Below are 8 crystals with the wurtzite structure with their band gaps. The values come from calculations with r2SCAN+D3(BJ), run in VASP. The crystal structures were relaxed beforehand with a different method, PBE. The mean atomic mass is not a calculated result. It follows from the formula.

| crystal | band gap (eV) | mean atomic mass (u) |
|---|---|---|
| SiC | 2.682 | 20 |
| AlAs | 2.134 | 51 |
| GaN | 2.115 | 42 |
| AlSb | 1.317 | 74 |
| InP | 0.949 | 73 |
| InSb | 0.000 | 118 |
| InN | 0.000 | 64 |
| InAs | 0.000 | 95 |

Crystals with a larger band gap mostly have a lower mean atomic mass. The tendency does not hold for AlSb and InN. The band gap of AlSb is larger (1.317 eV, against 0.000 eV for InN). Its mean atomic mass is higher (74 u, against 64 u). Among the crystals, 4 contain indium. On average, their band gap is 0.237 eV. The remaining crystals average 2.062 eV.